Films that contain sulfur: electron affinity, ionisation energy and minimum direct gap

I ran 10 films that contain sulfur through GPAW 26.7.0 at the PBE0@PBE level. The table gives their electron affinity, ionisation energy and minimum direct gap. All crystal structures come from an earlier relaxation with PBE.

```
crystal         crystal structure    film  electron affinity (eV)  ionisation energy (eV)  minimum direct gap (eV)
SnPbSeS(11-20)                R3m   6.4 Å                   3.534                   4.986                      1.8
NaBiSeS(100)               Pmn2_1   8.4 Å                   3.489                   5.429                      1.9
Al2SeS(100)                Pmn2_1  11.2 Å                   3.469                   6.078                      2.6
Al2CS(11-20)                  R3m   6.9 Å                   3.136                   5.795                      2.7
SnS2(001)                   Fd-3m   5.3 Å                   4.215                   7.046                      2.8
K2S3(100)                  Cmc2_1  14.7 Å                   2.675                   5.765                      3.1
Ge4Se5S3(100)                  C2   5.1 Å                   3.799                   6.787                      3.2
CdS(11-20)               wurtzite  10.5 Å                   3.808                   7.099                      3.3
CdPbSeS(11-20)                R3m   8.5 Å                   3.054                   6.237                      3.3
Zn2SeS(010)                Pmc2_1  13.7 Å                   3.424                   6.805                      3.4
```

Minimum direct gap and ionisation energy tend to go together. Where the minimum direct gap is larger, the ionisation energy is usually higher too. SnS2(001) and CdPbSeS(11-20) are a counterexample. With 3.3 eV against 2.8 eV, CdPbSeS(11-20) has the larger minimum direct gap. But its ionisation energy is lower: 6.237 eV, against 7.046 eV for SnS2(001). K2S3(100) and Al2SeS(100) are another exception. K2S3(100) has the larger minimum direct gap, 3.1 eV against 2.6 eV. Still, its ionisation energy is lower, 5.765 eV against 6.078 eV. For minimum direct gap, Zn2SeS(010) is at the top with 3.4 eV. SnPbSeS(11-20) is at the bottom with 1.8 eV.